# Point defects in crystals that contain antimony and their calculated outward shift of the neighbours and density of states near the Fermi level

The following table holds calculated values. It gives the outward shift of the neighbours and density of states near the Fermi level for 15 point defects in crystals that contain antimony. The calculations used PBEsol in the unnamed plane-wave code.

```
crystal,crystal structure,defect,mean outward shift of neighbours (Å),DOS within 0.4 eV of the Fermi level (states/eV per atom)
GaInSb2,Cm,"Sb vacancy (next to 4 In and 2 Sb), cell of 31 atoms",-0.42,0.4
MnCuSb,I-4m2,"Sb vacancy, cell of 23 atoms",-0.02,0.4
Ga6InSb5As2,R3m,"As-on-Sb antisite (site 2 of 5), cell of 42 atoms",-0.14,0.1
Zr2Sb,I4/mmm,"Zr vacancy (5-fold site), cell of 29 atoms",-0.09,0.7
NaFe4Sb12,Im-3,"Fe vacancy, cell of 33 atoms",0.02,0.7
ScSbTe2Se,R3m,"Sb-on-Te antisite (next to 3 Sb), −1% biaxial strain in the (0001) plane, cell of 35 atoms",-0.16,0.1
Sr3Zn4Sb4,Immm,"Zn vacancy, cell of 32 atoms",0.02,0.3
ThSbSe,P4/nmm,"Sb vacancy, cell of 23 atoms",-0.08,0.6
La2SbTe3,P4/nmm,"Sb-on-Te antisite (site 2 of 3), cell of 24 atoms",-0.01,0.3
NiSbSe,P2_13,"Se-on-Ni antisite, cell of 24 atoms",0.24,0.4
Ti5AlSb2,I4/mcm,"Al vacancy, cell of 31 atoms",-0.03,1.1
InBiSbAs,R3m,"Bi-on-As antisite, cell of 28 atoms",0.22,0.5
In4SbPN2,Cm,"P vacancy, cell of 31 atoms",-0.28,0.2
Zn2Ni2SbAs,P4mm,"Sb-on-As antisite, cell of 24 atoms",0.09,0.4
BaZnSnSb2,Cmc2_1,"Sn-on-Zn antisite, cell of 30 atoms",0.20,0.3
```

The outward shift of the neighbours ranges from -0.42 Å for the Sb vacancy in GaInSb2 to 0.24 Å for the Se-on-Ni antisite in NiSbSe. Sorting these crystals by outward shift of the neighbours gives no clear pattern in the density of states near the Fermi level. 4 crystals in the table contain indium. Their mean outward shift of the neighbours is -0.15 Å. The mean for the other crystals is 0.02 Å.